**Computed volume per atom and density for crystals that contain hafnium**

For 10 crystals that contain hafnium I have computed the volume per atom and density with r2SCAN, using GPAW 26.7.0. The results are collected in the table below. The mean atomic mass in the table is not a result of the calculations. It follows directly from the chemical formula.

| crystal | structure | volume per atom (Å³) | density (g/cm³) | mean atomic mass (u) |
|---|---|---|---|---|
| ZrHfTiO6 | P3m1 | 10.3 | 7.4 | 46.0 |
| HfAu2Sn | Heusler | 19.8 | 14.5 | 172.8 |
| MgHfO3 | R3c | 11.4 | 7.3 | 50.2 |
| SrHfSb2Te2 | P4mm | 28.6 | 7.4 | 127.5 |
| Hf2VC3 | P-3m1 | 11.3 | 10.8 | 74.0 |
| HfRh3 | Cu3Au type | 15.2 | 13.3 | 121.8 |
| Zr2HfSiC4 | P3m1 | 14.8 | 6.1 | 54.6 |
| HfNbPb2O6 | P4/mmm | 13.7 | 9.5 | 78.2 |
| Hf2SiC | Imm2 | 14.6 | 11.3 | 99.3 |
| Hf6CN5 | P-3m1 | 11.8 | 13.5 | 96.1 |

Of the crystals in the table, SrHfSb2Te2 has the largest volume per atom, 28.6 Å³, and ZrHfTiO6 the smallest, 10.3 Å³. There is a tendency, though not a strict one, for the mean atomic mass to increase with the volume per atom.

A counterexample: Zr2HfSiC4 (volume per atom 14.8 Å³, mean atomic mass 54.6 u) and Hf6CN5 (volume per atom 11.8 Å³, mean atomic mass 96.1 u). The volume per atom of Zr2HfSiC4 is larger, yet its mean atomic mass is lower. Averaged over the 3 crystals that contain oxygen, the volume per atom is 11.8 Å³. For the remaining crystals the mean is 16.6 Å³. These results do not tell us which of the crystals can be made in practice. Several of them exist only as calculated structures.